## Point defects in crystals that contain calcium: distance to the site's neighbours and change in volume per atom

The table below lists the distance to the site's neighbours and change in volume per atom of 13 point defects in crystals that contain calcium. All values were calculated with r2SCAN in the unnamed plane-wave code.

```
crystal    crystal structure                                                             defect  mean distance to neighbours (Å)  change in volume (%)
Ca2NbBiO6               Amm2                                         Ta-doped, cell of 40 atoms                            1.848                  0.04
CaCu2O3                 Pmmn                                         Ga-doped, cell of 48 atoms                            1.938                 -0.49
Ca2Ga2O5                Ima2                                                             25% Cd                            2.151                  3.76
Ca2Nb2O7               Fd-3m                                         Bi-doped, cell of 44 atoms                            2.274                  0.60
CsCaH3                  R-3m  Na-doped, −1% biaxial strain in the (111) plane, cell of 35 atoms                            2.311                  0.40
CaFe2As2              I4/mmm                                         Ni-doped, cell of 25 atoms                            2.345                  0.36
CaSO4                   Cmcm                                         Ag-doped, cell of 48 atoms                            2.500                 -0.31
CaF2                fluorite                                                            6.25% K                            2.562                  1.97
CaB3C3                   R3m                                         Zr-doped, cell of 28 atoms                            2.590                 -2.03
CaPdBN                P4/nmm                                         Sr-doped, cell of 64 atoms                            2.686                  0.65
Ca4In2N             I4_1/amd                                         Se-doped, cell of 28 atoms                            2.771                  5.70
RbCa2AsSe              I-4m2                                         Br-doped, cell of 25 atoms                            2.886                  1.00
CaTl               CsCl type                                                           12.5% Hf                            3.151                 -3.24
```

If we compare the distance to the site's neighbours with the change in volume per atom, no clear pattern appears. Knowing one of them here does not tell us much about the other. CaF2 with 6.25% K and Zr-doped CaB3C3 have nearly the same distance to the site's neighbours, 2.562 Å and 2.590 Å, but their change in volume per atom differs clearly: 1.97 % against -2.03 %. The crystal with the largest change in volume per atom is Se-doped Ca4In2N (5.70 %), and the one with the smallest change in volume per atom is CaTl with 12.5% Hf (-3.24 %).